## Calculated band gaps for crystals that contain oxygen

The following table gives the band gaps for 13 crystals that contain oxygen. The values are results of PBE calculations run in CP2K 2026.2. The crystal structures had been relaxed with PBEsol beforehand. No calculation is involved in the mean atomic mass, which is fixed by the chemical formula.

| crystal | structure | band gap (eV) | mean atomic mass (u) |
|---|---|---|---|
| Hf2N2O | I4/mmm | 1.97 | 80.2 |
| ScTaPb2O6 | Fm-3m | 2.56 | 73.6 |
| NaW2O4 | spinel | 0.00 | 65.0 |
| BaTi2PbO6 | P4/mmm | 1.83 | 53.6 |
| ReWTeO9 | P3m1 | 0.00 | 53.5 |
| Ba2TiMoO6 | P4/mmm | 0.00 | 51.4 |
| TiTaO4 | Pmn2_1 | 0.00 | 48.8 |
| KCuO | I4/mmm | 1.42 | 39.5 |
| SrCa2CO | P3m1 | 0.00 | 39.2 |
| Mg3Cd2O5 | R-3m | 1.77 | 37.8 |
| CaLiNbSnO6 | F-43m | 3.55 | 35.5 |
| Mg2Cu3O5 | Imm2 | 0.65 | 31.9 |
| TiNbV2O8 | Cmmm | 0.00 | 30.9 |

The mean atomic mass and the band gap do not appear to be related in any systematic way for these crystals. The crystals BaTi2PbO6 and ReWTeO9 have nearly the same mean atomic mass (53.6 u and 53.5 u) but clearly different values of band gap (1.83 eV and 0.00 eV).